### Computed maximum shift of a host atom and defect formation energy for point defects in crystals that contain boron

Below are 7 point defects in crystals that contain boron, each with its maximum shift of a host atom and defect formation energy as calculated with PET-OMAD-S in UPET.

\begin{tabular}{lrrrr}
\hline
crystal & crystal structure & defect & max. shift of a host atom (Å) & defect formation energy (eV) \\
\hline
Mo3B2 & P4/mbm & Mo vacancy (6-fold site), cell of 29 atoms & 0.07 & 2.80 \\
VB2 & P6/mmm & B vacancy, cell of 23 atoms & 0.04 & 1.03 \\
InBP2 & R3m & B-on-P antisite (3-fold site), cell of 28 atoms & 0.38 & 2.07 \\
MoB2 & P6/mmm & C interstitial, cell of 25 atoms & 0.48 & 4.79 \\
MgHfB4 & Pmmm & Mg-on-Hf antisite, cell of 24 atoms & 0.04 & 2.81 \\
B & R-3m & He interstitial, cell of 49 atoms & 0.05 & 1.44 \\
AlBSbP & Pmm2 & B-on-P antisite, cell of 32 atoms & 0.42 & 0.47 \\
\hline
\end{tabular}

The C interstitial in MoB2 has the highest defect formation energy in the table, at 4.79 eV, and the B-on-P antisite in AlBSbP the lowest, at 0.47 eV. The defect formation energy does not follow the maximum shift of a host atom in any clear way here.

The defect energies refer to neutral defects, with atoms exchanged with the pure elements.